# Calculated band gaps for crystals that contain hafnium

Using PySCF 2.15.1, the band gaps of the 10 crystals that contain hafnium collected in this table were computed with LDA. Structural relaxation had been carried out separately with PBE, prior to the calculations reported here. As for the mean atomic mass, it is fixed by the formula and does not depend on the calculations.

| crystal | structure | mean atomic mass (u) | band gap (eV) |
|---|---|---|---|
| HfTa6NbSi8 | Amm2 | 99 | 0.00 |
| BaSrHfTiO6 | Pmm2 | 55 | 2.40 |
| HfTa3Si4 | Pmm2 | 104 | 0.00 |
| ZrHf2TiO8 | P-42m | 52 | 3.25 |
| BaSrHf2O6 | P4_2/mcm | 68 | 3.82 |
| Hf4PtSi3 | Pm | 124 | 0.00 |
| HfO2 | Pca2_1 | 70 | 4.09 |
| HfTa2Si6 | C222 | 79 | 0.00 |
| HfIr3 | Cu3Au type | 189 | 0.00 |
| Li8HfO6 | R-3 | 22 | 5.36 |

The 5 crystals that contain oxygen have a mean band gap of 3.78 eV, compared with 0.00 eV for the rest. Crystals with a larger band gap tend to have a lower mean atomic mass. This does not hold for HfO2 compared with BaSrHfTiO6. With a larger band gap, 4.09 eV versus 2.40 eV, HfO2 nonetheless has a higher mean atomic mass, 70 u versus 55 u.